# Calculated minimum direct gap and ionisation energy for films that contain cadmium

Each row is one of 8 films that contain cadmium, and the columns give the minimum direct gap and ionisation energy. The numbers are calculated, using HSE06@PBE as implemented in GPAW 26.7.0. These calculations use structures that were relaxed with a different method, r2SCAN.

```
crystal          crystal structure    film  minimum direct gap (eV)  ionisation energy (eV)
Cd2PI(11-20)                  P3m1   8.7 Å                    2.064                     5.8
Cd3TeSeS(100)                 Imm2   8.7 Å                    1.883                     5.9
CdHgS2(100)                 Pmn2_1  12.7 Å                    1.915                     6.3
MgCdS2(11-20)                 P3m1  10.2 Å                    3.316                     6.9
CdF2(111)                 fluorite   6.2 Å                    5.590                     9.9
ZnCdTeSe(11-20)                R3m   8.6 Å                    2.244                     6.0
MgCdSe2(11-20)                 R3m   6.5 Å                    2.842                     6.4
CdGeP2(110)                  I-42d   6.1 Å                    1.271                     5.8
```

In general, a larger minimum direct gap comes with a higher ionisation energy in this table, with some exceptions. One pair that breaks the pattern is Cd2PI(11-20) and Cd3TeSeS(100). The minimum direct gap of Cd2PI(11-20) is 2.064 eV and that of Cd3TeSeS(100) is 1.883 eV, yet the ionisation energy of Cd2PI(11-20), 5.8 eV, is lower than the 5.9 eV of Cd3TeSeS(100).